Calculated band gaps for crystals of space group P2/m that contain germanium

The table lists band gaps for 14 crystals of space group P2/m that contain germanium, calculated with r2SCAN in VASP 6.6.1. The geometries of the crystals come from an earlier relaxation with PBEsol. The mean atomic mass in the table comes from the formula of each crystal rather than from the calculations. The calculations describe the crystals as given, but they cannot show whether each one can be made, and some have so far existed only on paper.

| crystal | mean atomic mass (u) | band gap (eV) |
|---|---|---|
| Ge3SeS2 | 60.2 | 0.00 |
| Hf2SiGeO8 | 48.8 | 2.41 |
| GeSn3O8 | 46.4 | 1.71 |
| TiGe4SnO8 | 41.8 | 1.15 |
| Si3Ge | 39.2 | 0.41 |
| ZrSiGe2O8 | 32.7 | 2.20 |
| SiGe2SnO8 | 35.0 | 2.47 |
| Hf3GeO8 | 61.3 | 3.08 |
| Ge5Sn | 80.3 | 0.00 |
| Ti4Si3Ge | 43.5 | 0.00 |
| ZrTiGe2O8 | 34.4 | 1.80 |
| Ti2SiGe | 49.1 | 0.00 |
| WGe4SnO8 | 51.5 | 0.00 |
| ZrHf2GeO8 | 54.1 | 3.22 |

The mean band gap is 2.90 eV for the 3 crystals that contain hafnium and 0.89 eV for all other entries. Sorting the crystals by band gap does not bring any clear order into their mean atomic masses.